We calculate the transverse speed of sound, density of states near the Fermi level and longitudinal speed of sound of 6 crystals of space group R3m with LDA, using SIESTA, and collect the results in the table below.

\begin{tabular}{lrrr}
\hline
crystal & transverse speed of sound (km/s) & DOS within 0.2 eV of the Fermi level (states/eV per atom) & longitudinal speed of sound (km/s) \\
\hline
TaSiC2 & 3.440 & 0.4 & 6.55 \\
VGe2Sb & 2.072 & 0.8 & 4.02 \\
ZrMoCN & 4.662 & 0.4 & 8.20 \\
ZnSnAs2 & 2.234 & 0.1 & 4.18 \\
CaSiGe & 3.688 & 0.2 & 6.03 \\
NiPtTe2 & 1.573 & 0.5 & 3.25 \\
\hline
\end{tabular}

The data show a broad trend in which the longitudinal speed of sound is higher where the transverse speed of sound is higher. CaSiGe departs from this trend: its transverse speed of sound is higher than that of TaSiC2 (3.688 km/s against 3.440 km/s), yet its longitudinal speed of sound is lower (6.03 km/s against 6.55 km/s). The transverse speed of sound ranges from 1.573 km/s for NiPtTe2 to 4.662 km/s for ZrMoCN.